# Calculated minimum direct gap and ionisation energy: single layers

The minimum direct gap and ionisation energy in the following table are calculated values. They were obtained with PBE in GPAW 26.7.0 for 21 single layers. The crystal structures were relaxed beforehand with PBEsol, a different method from the one used for these calculations.

| crystal | minimum direct gap (eV) | ionisation energy (eV) |
|---|---|---|
| TiGeO3 | 2.1 | 5.692 |
| CdBiS2Cl | 1.3 | 5.902 |
| GaInS2 | 2.2 | 6.211 |
| InSbS3 | 1.9 | 6.012 |
| Sb2Te2Se | 1.0 | 4.742 |
| KBiCl4 | 2.9 | 7.373 |
| Zr4Se7S | 1.0 | 6.370 |
| MgCdCl4 | 4.4 | 7.900 |
| GaIn5Te6 | 1.7 | 5.387 |
| CdBiSe2Cl | 0.8 | 5.657 |
| In2Sb4Te9 | 0.2 | 4.845 |
| AgBiCl4 | 1.5 | 5.979 |
| Bi2Sb4Te9 | 1.0 | 5.006 |
| In2Se3 | 1.4 | 5.381 |
| GeSn3O4 | 2.7 | 5.274 |
| Li3AlGa2S6 | 2.8 | 6.997 |
| MgAl2Se4 | 1.4 | 4.681 |
| HgBiSeS2 | 1.0 | 5.024 |
| Li3Ga2InS6 | 2.5 | 6.926 |
| BePS3 | 2.1 | 5.996 |
| YSbS3 | 1.9 | 6.160 |

The minimum direct gap ranges from 0.2 eV for In2Sb4Te9 to 4.4 eV for MgCdCl4. In most cases, the crystals whose minimum direct gap is larger are also those whose ionisation energy is higher. One exception is GeSn3O4, whose minimum direct gap of 2.7 eV is larger than the 1.0 eV of Zr4Se7S, whilst its ionisation energy, 5.274 eV, is lower than 6.370 eV. On average, the minimum direct gap is 1.0 eV for the 4 crystals that contain tellurium. For the remaining crystals it is 2.0 eV.